## Surface energy and mean nearest-neighbour distance of films that contain titanium

The table lists 11 films that contain titanium. For each, it gives the surface energy and mean nearest-neighbour distance. All values were calculated with PET-OMAD-S in UPET.

```
crystal        crystal structure    film  surface energy (J/m²)  mean nearest-neighbour distance (Å)
Ti5NbN6(100)                C2/m  13.5 Å                  2.808                               2.0652
TiNbGe4(110)                F222   6.5 Å                  1.594                               2.5208
TiNbC2(110)               P4/mmm  11.0 Å                  1.691                               2.1271
Ti3Nb(100)                I4/mmm   7.8 Å                  1.706                               2.6425
LiLaTiO4(100)             P4/nmm   3.8 Å                  0.673                               1.9811
TiPt(100)                   Pmma  13.7 Å                  1.978                               2.6646
TiSi(100)                   Pnma   9.7 Å                  2.499                               2.4515
TiTaAl4(010)                Amm2   7.9 Å                  1.900                               2.7206
ZrTi2N3(001)                Immm   4.6 Å                  3.314                               2.1155
Ti2Ag(110)                I4/mmm   8.1 Å                  1.847                               2.7628
Ti2NbN3(110)              I4/mmm   4.3 Å                  1.166                               2.0766
```

In this set, the surface energy does not follow the mean nearest-neighbour distance in any clear way.